Computed band gap, surface energy and mean nearest-neighbour distance for a set of films that contain phosphorus

Listed below are the band gap, surface energy and mean nearest-neighbour distance of 9 films that contain phosphorus, each computed at the PBE level with VASP 6.6.1.

| crystal | crystal structure | film | band gap (eV) | surface energy (J/m²) | mean nearest-neighbour distance (Å) |
|---|---|---|---|---|---|
| In3Sb2P(100) | I-4m2 | 6.8 Å | 0.2 | 0.415 | 2.73 |
| In5As2P3(11-20) | R3m | 6.4 Å | 0.7 | 0.549 | 2.59 |
| In5AsP4(11-20) | R3m | 6.4 Å | 0.7 | 0.578 | 2.57 |
| AlIn4P5(100) | Imm2 | 8.3 Å | 1.4 | 0.617 | 2.48 |
| AlInP2(11-20) | R3m | 6.1 Å | 0.7 | 0.729 | 2.40 |
| GaBP2(100) | P-4m2 | 12.3 Å | 0.0 | 0.825 | 2.11 |
| ZnSiP2(110) | I-42d | 5.7 Å | 0.3 | 0.839 | 2.25 |
| BaMn2P2(101) | I4/mmm | 3.6 Å | 0.0 | 1.108 | 2.43 |
| TaNbP2(100) | Imm2 | 6.7 Å | 0.0 | 2.614 | 2.46 |

- When the crystals were compared pairwise, the one with the larger mean nearest-neighbour distance usually had the lower surface energy.
- An exception was TaNbP2(100), whose mean nearest-neighbour distance of 2.46 Å exceeded the 2.11 Å of GaBP2(100), while its surface energy of 2.614 J/m² was higher than the 0.825 J/m² of GaBP2(100).
- Although the mean nearest-neighbour distance of AlIn4P5(100) (2.48 Å) was close to that of TaNbP2(100) (2.46 Å), the surface energy differed markedly, at 0.617 J/m² against 2.614 J/m².